Computed maximum atomic spin moment and change in volume per atom of titanium-doped crystals

Here we have 11 titanium-doped crystals, and the table gives their maximum atomic spin moment and change in volume per atom as we calculate them with r2SCAN in the unnamed code.

```
crystal,crystal structure,defect,max. spin moment of an atom (μB),change in volume (%)
MgMnCr4Se8,F-43m,"Ti-doped, cell of 28 atoms",4.383,0.8
Fe2O3,R-3c,"Ti-doped, cell of 40 atoms",3.962,12.6
MnGaCo2,Heusler,"Ti-doped, cell of 32 atoms",3.020,0.9
MnNiF6,R-3,"Ti-doped, cell of 32 atoms",2.658,2.2
ZnS,wurtzite,"Ti-doped, cell of 36 atoms",1.492,1.1
GaAlSb2,I-42d,"Ti-doped, cell of 40 atoms",0.940,0.5
Ga2Te3,I4_1md,"Ti-doped, cell of 30 atoms",0.937,0.1
Y2Si2O7,C2/m,"Ti-doped, cell of 44 atoms",0.734,-2.4
LuGaO3,P6_3cm,"Ti-doped, cell of 30 atoms",0.694,-2.1
CaWO4,I4_1/a,"Ti-doped, cell of 24 atoms",0.687,-1.0
Tl3AsSe3,R3m,"Ti-doped, cell of 28 atoms",0.630,-2.2
```

If we compare any two crystals, the one with the larger change in volume per atom most often has the larger maximum atomic spin moment as well. One exception shows up with Ti-doped MnNiF6 and Ti-doped MgMnCr4Se8: Ti-doped MnNiF6 has the larger change in volume per atom (2.2 % against 0.8 %), and still its maximum atomic spin moment is smaller, 2.658 μB against 4.383 μB. Now look at Ti-doped CaWO4 and Ti-doped Y2Si2O7, which give another exception. The change in volume per atom of Ti-doped CaWO4 is larger (-1.0 % versus -2.4 %), but its maximum atomic spin moment comes out smaller than that of Ti-doped Y2Si2O7 (0.687 μB versus 0.734 μB). The change in volume per atom runs from -2.4 % for Ti-doped Y2Si2O7 up to 12.6 % for Ti-doped Fe2O3.